# Band gap on the k-point mesh and net spin moment per atom of crystals that contain lutetium

The table lists the band gap on the k-point mesh and net spin moment per atom of 10 crystals that contain lutetium, which we calculate with PBE+U in VASP 6.6.1. Gaps under 0.1 eV are given as zero.

```
crystal	structure	gap on the k-point mesh (eV)	net moment per atom (μB)
GdLu2Al9Ni6	P6/mmm	0.00	0.4
Ba2LuVO6	Fm-3m	1.64	0.0
Lu3MnO6	Cmc2_1	1.41	0.0
LuNiCuO4	C2/c	0.67	0.0
LuYV2O6	Pmc2_1	1.94	0.0
GdLu4Ni19B6	P6/mmm	0.00	0.2
LuV4Ni3O12	R-3	0.85	0.3
NaLuMn6O8	R3	0.74	0.0
Lu4Mn3O10	I4/mmm	0.00	0.8
SrLu2Mn2O7	C2/m	0.00	0.7
```

The band gap on the k-point mesh and the net spin moment per atom run in opposite directions, with a larger band gap on the k-point mesh generally going with a smaller net spin moment per atom. Compared with LuNiCuO4, LuV4Ni3O12 has a larger band gap on the k-point mesh (0.85 eV against 0.67 eV) but a larger net spin moment per atom (0.3 μB against 0.0 μB), contrary to the trend.